**Table of change in volume per atom and distance to the site's neighbours for point defects in crystals that contain selenium**

Listed below are 7 point defects in crystals that contain selenium with their change in volume per atom and distance to the site's neighbours. All values were computed with PBE+D3(BJ) using VASP 6.6.1.

| crystal | crystal structure | defect | change in volume (%) | mean distance to neighbours (Å) |
|---|---|---|---|---|
| Hf2TeSe3 | P-3m1 | 5.56% N | −2.1 | 2.05 |
| Sn2SeS3 | P3m1 | Ti-doped, +1% biaxial strain in the (0001) plane, cell of 24 atoms | −1.1 | 2.51 |
| Al4TeSe2S | P3m1 | 25% Sn, +0.75% biaxial strain in the (0001) plane | 0.5 | 2.70 |
| Se5S | C2 | Br-doped, cell of 36 atoms | 1.2 | 2.74 |
| Se | P3_121 | 3.7% Cl | 1.4 | 2.76 |
| W2SeS3 | P-6m2 | Sb-doped, cell of 36 atoms | 1.5 | 2.76 |
| ScSbTe2Se | Cm | Ge-doped, cell of 30 atoms | 0.8 | 3.20 |

The distance to the site's neighbours ranges from 2.05 Å for Hf2TeSe3 with 5.56% N to 3.20 Å for Ge-doped ScSbTe2Se. Crystals with a larger distance to the site's neighbours tend to have a larger change in volume per atom as well. The trend does not hold for Ge-doped ScSbTe2Se against Se with 3.7% Cl. Although Ge-doped ScSbTe2Se has a larger distance to the site's neighbours, 3.20 Å compared with 2.76 Å, its change in volume per atom of 0.8 % is smaller than the 1.4 % of Se with 3.7% Cl.